## Calculated transverse speed of sound, elastic constant C11 and lattice parameter a for crystals of space group F-43m that contain oxygen

The table lists transverse speed of sound, elastic constant C11 and lattice parameter a for 19 crystals of space group F-43m that contain oxygen, calculated with rigid-ion Morse in LAMMPS 22 Jul 2025. The mean atomic mass column comes from the formula, not from the calculations. Some of these crystals exist only on paper, and calculations of this kind do not show which ones can be made.

| crystal | transverse speed of sound (km/s) | C11 (GPa) | a (Å) | mean atomic mass (u) |
|---|---|---|---|---|
| GeSnO4 | 2.670 | 107 | 8.398 | 42.56 |
| Mg4ZrSnO8 | 2.765 | 156 | 8.744 | 31.08 |
| Zn4SiSnO8 | 2.918 | 189 | 8.371 | 38.31 |
| SnSiO4 | 3.004 | 113 | 8.147 | 35.13 |
| CaCr4CoO8 | 3.179 | 210 | 8.616 | 31.07 |
| TiGeO4 | 3.515 | 123 | 8.085 | 30.75 |
| Mg4SiSnO8 | 3.749 | 203 | 8.449 | 26.57 |
| BaSrTiSnO6 | 3.825 | 251 | 8.058 | 48.75 |
| ZnCr4CoO8 | 3.837 | 262 | 8.373 | 32.88 |
| Mg4TiSnO8 | 3.848 | 198 | 8.567 | 27.98 |
| TiZn4SiO8 | 3.911 | 253 | 8.236 | 33.25 |
| BaSrZrGeO6 | 3.915 | 288 | 8.032 | 48.48 |
| MgCr4NiO8 | 3.942 | 257 | 8.384 | 29.93 |
| SiGeO4 | 4.122 | 152 | 7.678 | 27.45 |
| TiNi4SiO8 | 4.129 | 269 | 8.258 | 31.34 |
| MgSc4ZnO8 | 4.291 | 242 | 8.741 | 28.39 |
| MgAl4CoO8 | 4.500 | 269 | 8.068 | 22.80 |
| MgZnAl4O8 | 4.502 | 280 | 8.062 | 23.26 |
| Mg4SiGeO8 | 4.816 | 272 | 8.254 | 23.28 |

The elastic constant C11 of BaSrZrGeO6, 288 GPa, is the highest in the table. That of GeSnO4, 107 GPa, is the lowest. On the whole, elastic constant C11 follows transverse speed of sound: the higher the transverse speed of sound, the higher the elastic constant C11, with exceptions. One exception: the transverse speed of sound of SiGeO4 is higher than that of BaSrTiSnO6, 4.122 km/s against 3.825 km/s, yet its elastic constant C11, 152 GPa, is lower than 251 GPa. For Mg4TiSnO8 and BaSrZrGeO6, transverse speed of sound nearly matches (3.848 km/s vs 3.915 km/s), but elastic constant C11 does not (198 GPa vs 288 GPa).